**Values of minimum direct gaps across crystals that contain oxygen**

For 15 crystals that contain oxygen, the minimum direct gaps were calculated with PBE0@PBE using GPAW 26.7.0 and are given below. The structures used here were obtained from an earlier relaxation with PBEsol. Mean atomic masses follow from the composition and are not outputs of the calculations.

| crystal | structure | minimum direct gap (eV) | mean atomic mass (u) |
|---|---|---|---|
| AlHO2 | Pnma | 8.63 | 15.0 |
| SiGeO4 | F-43m | 6.98 | 27.5 |
| CaSnB2O6 | R-3 | 6.92 | 27.6 |
| BeMoO4 | F-43m | 6.77 | 28.2 |
| GeO2 | P4_12_12 | 6.08 | 34.9 |
| Y2SiGeO7 | Cm | 7.13 | 35.5 |
| La2YAl3O9 | Cmmm | 5.99 | 39.4 |
| ZrO2 | fluorite | 6.46 | 41.1 |
| Li2TaSbO6 | R-3 | 6.05 | 41.3 |
| YTaO4 | P2/c | 7.08 | 55.6 |
| InAgO2 | R-3m | 3.27 | 63.7 |
| Ag3AsO3 | R3c | 3.98 | 63.8 |
| Ba2SnO4 | I4/mmm | 5.49 | 65.3 |
| LuTaO4 | C2/c | 6.76 | 70.0 |
| SnPbO3 | cubic perovskite | 5.12 | 74.8 |

Among these crystals, the minimum direct gap of AlHO2 is largest, at 8.63 eV. That of InAgO2 is smallest, at 3.27 eV. A higher mean atomic mass mostly goes with a smaller minimum direct gap. YTaO4 departs from this trend: its mean atomic mass of 55.6 u exceeds the 34.9 u of GeO2, yet its minimum direct gap of 7.08 eV is larger than the 6.08 eV of GeO2.

These results say nothing about the synthesis of the crystals, and several of them exist only as computed structures.